The density and mean nearest-neighbour distance of crystals of space group Fm-3m

For 7 crystals of space group Fm-3m, we collect here the density and mean nearest-neighbour distance as calculated with SevenNet-l3i5 using SevenNet. Unlike the other columns, the mean atomic mass comes from the formula alone rather than from the calculations.

| crystal | mean atomic mass (u) | density (g/cm³) | mean nearest-neighbour distance (Å) |
|---|---|---|---|
| Sr2TiMoO6 | 42 | 5.35 | 2.15 |
| Cs2AuPtF6 | 77 | 6.62 | 2.36 |
| CoPb2TeO6 | 70 | 8.72 | 2.15 |
| Rb3SbBr6 | 86 | 3.19 | 3.15 |
| TiIr7 | 174 | 20.06 | 2.73 |
| Mn3Ga | 59 | 8.12 | 2.50 |
| ZrHfZn2O6 | 50 | 5.95 | 2.21 |

Broadly, crystals with a higher mean atomic mass also tend to have a larger mean nearest-neighbour distance. Not every crystal follows this pattern. Compare CoPb2TeO6 and ZrHfZn2O6, whose mean atomic mass values are 70 u and 50 u, respectively. Although the mean atomic mass of CoPb2TeO6 is higher, its mean nearest-neighbour distance (2.15 Å) is smaller than that of ZrHfZn2O6 (2.21 Å).